The minimum direct gap, electron affinity and ionisation energy of films that contain tin

Here are the minimum direct gap, electron affinity and ionisation energy I calculated for 9 films that contain tin, using LDA as implemented in SIESTA. I should add that the structures used here had already been relaxed with PBE.

| crystal | crystal structure | film | minimum direct gap (eV) | electron affinity (eV) | ionisation energy (eV) |
|---|---|---|---|---|---|
| Si5Sn(11-20) | P3m1 | 8.0 Å, H-capped | 1.129 | 3.634 | 4.8 |
| ZnSnO3(11-20) | R3c | 5.4 Å | 1.097 | 5.766 | 6.9 |
| SiGe2Sn(110) | I-42d | 8.3 Å, H-capped | 1.239 | 3.681 | 4.7 |
| Si2Sn(100) | I-4m2 | 8.3 Å, H-capped | 0.779 | 3.791 | 4.6 |
| CaSnO3(001) | Pnma | 8.4 Å | 1.140 | 5.016 | 6.1 |
| SnTe(110) | rock salt | 9.0 Å | 0.602 | 4.126 | 4.7 |
| Si3Sn(11-20) | R3m | 8.1 Å, H-capped | 1.110 | 3.665 | 4.8 |
| SnO2(100) | P4_2/nmc | 14.4 Å | 0.395 | 6.752 | 7.0 |
| Rb2SnF6(10-10) | P-3m1 | 21.4 Å | 4.891 | 2.668 | 7.5 |

Of all the crystals in the table, Rb2SnF6(10-10) has the largest minimum direct gap, at 4.891 eV, while SnO2(100) has the smallest, at 0.395 eV. The minimum direct gap tends to move opposite to the electron affinity, in the sense that crystals whose electron affinity is larger mostly have a smaller minimum direct gap. ZnSnO3(11-20) and SnTe(110) go against the trend. With an electron affinity of 5.766 eV, ZnSnO3(11-20) lies above SnTe(110) at 4.126 eV, while its minimum direct gap is larger, at 1.097 eV against 0.602 eV.